# Crystals of space group P2_1/m: formation energy and band gap

Using r2SCAN in GPAW 26.7.0, formation energy and band gap were calculated for 9 crystals of space group P2_1/m, and the table gives the results. The column of mean atomic mass follows from the formula alone.

```
crystal	mean atomic mass (u)	formation energy (eV/atom)	band gap (eV)
Hf3CN2	95.9	-1.70	0.00
NbBiTe4	135.4	-0.21	0.00
MgZnCdO3	41.7	-1.85	1.62
PdPtSi2	89.4	-0.60	0.00
YSc2N3	36.8	-2.07	0.44
Ag3SiP7	51.7	-0.06	0.59
HfTiO4	48.4	-3.48	3.31
TiIrSi2	74.1	-0.62	0.00
KPH2	18.0	-0.35	2.50
```

For the 3 crystals that contain silicon, the mean band gap comes to 0.20 eV. The other crystals give a mean of 1.31 eV. As a rule, a higher mean atomic mass goes with a smaller band gap in this table. Compare HfTiO4 with YSc2N3: HfTiO4 has the higher mean atomic mass, 48.4 u against 36.8 u, and still its band gap (3.31 eV) is larger than that of YSc2N3 (0.44 eV).